Calculations with PBE in CP2K were carried out for 13 point defects in crystals that contain silicon. The table gives the resulting change in volume per atom and distance to the site's neighbours.

| crystal | crystal structure | defect | change in volume (%) | mean distance to neighbours (Å) |
|---|---|---|---|---|
| NiPtSi2 | Pmn2_1 | 25% In | 11.0 | 2.8403 |
| Ni8Si3Ge | Pm | 12.5% Au | 6.8 | 2.7206 |
| Si3Ge3N8 | Pm | In-doped, cell of 28 atoms | 3.7 | 2.0474 |
| Ti2Si3C5 | R3m | 16.7% In | 1.7 | 2.2247 |
| MoSiC2 | P6_3mc | 25% Ta | 1.2 | 2.0704 |
| SiGeO4 | Cmmm | Al-doped, +1% biaxial strain in the (001) plane, cell of 24 atoms | 1.1 | 1.8930 |
| SiGe4 | I-4m2 | 12.5% Al | 0.9 | 2.5169 |
| Si | Ia-3 | 6.25% As | 0.7 | 2.4636 |
| SiGe3 | P6_3mc | Al-doped, −1.6% biaxial strain in the (0001) plane, cell of 32 atoms | 0.3 | 2.4177 |
| SiGe2 | P3m1 | 2.78% As, +4.5% biaxial strain in the (0001) plane | -0.1 | 2.5488 |
| Ti2TaSiC2 | P-6m2 | 25% W | -0.1 | 2.1920 |
| W2MoSi6 | C222 | V-doped, cell of 36 atoms | -0.5 | 2.5894 |
| SiGeSn2 | P-4m2 | B-doped, cell of 32 atoms | -2.6 | 2.3519 |

For these crystals, knowing the change in volume per atom gives little indication of the distance to the site's neighbours.